We calculated the lattice parameter c and mean nearest-neighbour distance of 7 crystals of space group Pmm2 that contain nitrogen. The method was PBE. The calculations ran in ABINIT. The mean atomic mass was not calculated. It is taken from the formula.

| crystal | c (Å) | mean nearest-neighbour distance (Å) | mean atomic mass (u) |
|---|---|---|---|
| GaSbAsN | 5.1707 | 2.246 | 70.1 |
| GaInAsN | 5.5427 | 2.211 | 68.4 |
| Ti2CN | 5.1539 | 2.179 | 30.4 |
| AlGaSbN | 5.7159 | 2.159 | 58.1 |
| AlGaAsN | 5.1084 | 2.116 | 46.4 |
| AlGaPN | 4.9510 | 2.085 | 35.4 |
| AlIn3N4 | 4.8841 | 2.044 | 53.4 |

The lattice parameter c ranges from 4.8841 Å for AlIn3N4 to 5.7159 Å for AlGaSbN. Crystals with a larger lattice parameter c mostly have a larger mean nearest-neighbour distance as well.

An exception is AlGaSbN. Its lattice parameter c of 5.7159 Å is larger than the 5.1707 Å of GaSbAsN. Its mean nearest-neighbour distance of 2.159 Å is smaller than the 2.246 Å of GaSbAsN. In AlGaPN 4.9510 Å, AlGaAsN 5.1084 Å, AlGaSbN 5.7159 Å, one element moves down its group. The lattice parameter c increases every time.